### Crystals with the Heusler structure compared by volume per atom and density

Using MACE 0.3.16 with MACE-MPA-0, we computed the volume per atom and density of 16 crystals with the Heusler structure. The table summarizes the results. No calculation is needed for the mean atomic mass, which the formula fixes.

| crystal | volume per atom (Å³) | mean atomic mass (u) | density (g/cm³) |
|---|---|---|---|
| TiBeCo2 | 10.9 | 43.69 | 6.6 |
| MnAlNi2 | 12.2 | 49.83 | 6.8 |
| MnNi2Si | 11.6 | 50.10 | 7.2 |
| LiCo2Ge | 11.2 | 49.36 | 7.3 |
| FeCo2Si | 11.1 | 50.45 | 7.6 |
| LiCdAg2 | 18.2 | 83.77 | 7.6 |
| MgCdAg2 | 18.9 | 88.11 | 7.7 |
| LaInAg2 | 24.0 | 117.37 | 8.1 |
| MnNi2Ge | 12.3 | 61.24 | 8.3 |
| MnNi2Sn | 14.0 | 72.76 | 8.7 |
| VCo2Sn | 13.4 | 71.88 | 8.9 |
| Cu2AgSn | 16.1 | 88.42 | 9.1 |
| Ga2RhRu | 13.9 | 85.86 | 10.2 |
| TaAlFe2 | 12.9 | 79.91 | 10.3 |
| TaNbMo2 | 16.9 | 116.44 | 11.4 |
| Cd2RhW | 17.6 | 127.89 | 12.1 |

Of all entries, LaInAg2 has the largest volume per atom, at 24.0 Å³, and TiBeCo2 the smallest, at 10.9 Å³. Broadly, a larger volume per atom goes with a higher mean atomic mass in this set. Despite a volume per atom of 18.2 Å³, larger than the 16.1 Å³ of Cu2AgSn, LiCdAg2 has a mean atomic mass of 83.77 u, which is lower than the 88.42 u of Cu2AgSn. Mean volume per atom: 19.3 Å³ for the 4 crystals that contain silver, 13.2 Å³ for the others.